# On the elastic constant C11, bulk modulus and elastic constant C44 of crystals of the CsCl type

In the table that follows, 12 crystals of the CsCl type are listed together with their elastic constant C11, bulk modulus and elastic constant C44. These values were not measured but calculated, with AM05 in VASP 6.6.1.

```
crystal  C11 (GPa)  bulk modulus (GPa)  C44 (GPa)
AlIr        335.79                 251     144.33
AlNi        226.55                 173     131.77
RuGe        447.24                 245      58.76
ScRu        253.28                 155      48.41
ZrOs        392.63                 228      98.35
WMo         530.49                 305     131.33
TiOs        501.37                 273     128.72
HfRu        410.79                 217      87.51
TiRu        453.03                 234      95.81
AuPd        191.42                 183     102.84
ZrRu        359.67                 199      69.95
FeCo        294.37                 217     146.86
```

Crystals with a higher elastic constant C11 tended to have a higher bulk modulus as well. An exception was found in HfRu and AlIr. Although the elastic constant C11 was higher for HfRu (410.79 GPa) than for AlIr (335.79 GPa), the bulk modulus of HfRu was lower: 217 GPa against 251 GPa.

The bulk modulus ranged from 155 GPa for ScRu to 305 GPa for WMo. The series TiRu 234 GPa, ZrRu 199 GPa, HfRu 217 GPa, in which one element moved down its group, showed no steady trend in the bulk modulus.